## Crystals of space group I-4m2 compared by elastic constant C12 and lattice parameter a

We take 6 crystals of space group I-4m2 and compare their elastic constant C12 and lattice parameter a, calculated with HISS using the unnamed plane-wave code.

\begin{tabular}{lrr}
\hline
crystal & C12 (GPa) & a (Å) \\
\hline
Be4CdTe5 & 20 & 4.0693 \\
BaMgSi3 & 40 & 4.4430 \\
BaMgGa3 & 31 & 4.5363 \\
BaMgAl3 & 28 & 4.6014 \\
SiGeSn2O8 & 110 & 6.4506 \\
Ti2SiGeO8 & 178 & 6.2495 \\
\hline
\end{tabular}

On the whole, the crystals with a larger lattice parameter a are also the ones with a higher elastic constant C12. Take BaMgAl3 and BaMgSi3: the lattice parameter a is larger for BaMgAl3 (4.6014 Å against 4.4430 Å), but the elastic constant C12 is lower (28 GPa against 40 GPa).